All entries are calculated values: the gap between filled and empty levels and defect formation energy of 14 point defects in crystals that contain gallium, computed with PBE+D3(BJ) using VASP.

| crystal | crystal structure | defect | gap between filled and empty levels (eV) | defect formation energy (eV) |
|---|---|---|---|---|
| Ga4SeS3 | P3m1 | Se-on-S antisite (site 1 of 3), cell of 32 atoms | 1.33 | 0.33 |
| GaInS2 | P-6m2 | In-on-Ga antisite, cell of 32 atoms | 1.06 | 0.27 |
| Ga2SeS | P-6m2 | S-on-Se antisite, cell of 72 atoms | 0.99 | -0.37 |
| Ga4TeSe2S | P3m1 | Se-on-Te antisite, cell of 32 atoms | 0.60 | -0.74 |
| LaGaTe3 | P3m1 | Te interstitial, cell of 36 atoms | 0.37 | 0.71 |
| GaIn3Se4 | P3m1 | In-on-Ga antisite (site 2 of 2), cell of 48 atoms | 0.32 | -0.01 |
| Ga4Se3S | P3m1 | Se vacancy (site 2 of 3), +2% biaxial strain in the (0001) plane, cell of 31 atoms | 0.28 | 2.99 |
| GaSe | P-6m2 | Se vacancy (site 1 of 2), cell of 31 atoms | 0.21 | 1.81 |
| Ga3InSe4 | P3m1 | In interstitial, −1% biaxial strain in the (0001) plane, cell of 33 atoms | 0.00 | 1.98 |
| GaInSeS | P3m1 | In vacancy (next to 1 In and 3 S), cell of 47 atoms | 0.00 | 2.50 |
| Ga3InTeSe3 | P3m1 | Ga interstitial, −2.4% biaxial strain in the (0001) plane, cell of 33 atoms | 0.00 | 1.34 |
| Ga3InTe2Se2 | P3m1 | In-on-Te antisite (next to 3 Ga), cell of 32 atoms | 0.00 | 1.85 |
| Ga8Se7S | P1 | Ga vacancy (site 1 of 8), cell of 31 atoms | 0.00 | 2.23 |
| Ga2TeSe | P-6m2 | Se vacancy, cell of 31 atoms | 0.00 | 3.06 |

Separating the 7 crystals that contain sulfur from the others gives mean gaps between filled and empty levels of 0.61 eV and 0.13 eV, respectively. Defect formation energy and gap between filled and empty levels are negatively correlated in this set: crystals whose defect formation energy is higher mostly have a smaller gap between filled and empty levels. One exception concerns the Se vacancy in Ga4Se3S and the Ga interstitial in Ga3InTeSe3. The defect formation energy is higher for the Se vacancy in Ga4Se3S (2.99 eV) than for the Ga interstitial in Ga3InTeSe3 (1.34 eV), whereas the gap between filled and empty levels is larger for the Se vacancy in Ga4Se3S (0.28 eV) than for the Ga interstitial in Ga3InTeSe3 (0.00 eV). The Se-on-S antisite in Ga4SeS3 and the Se-on-Te antisite in Ga4TeSe2S form another such case. With 0.33 eV, the Se-on-S antisite in Ga4SeS3 has a higher defect formation energy than the Se-on-Te antisite in Ga4TeSe2S with -0.74 eV, but its gap between filled and empty levels is larger, at 1.33 eV against 0.60 eV. The pure elements serve as the reference for the exchanged atoms, and all defects are neutral.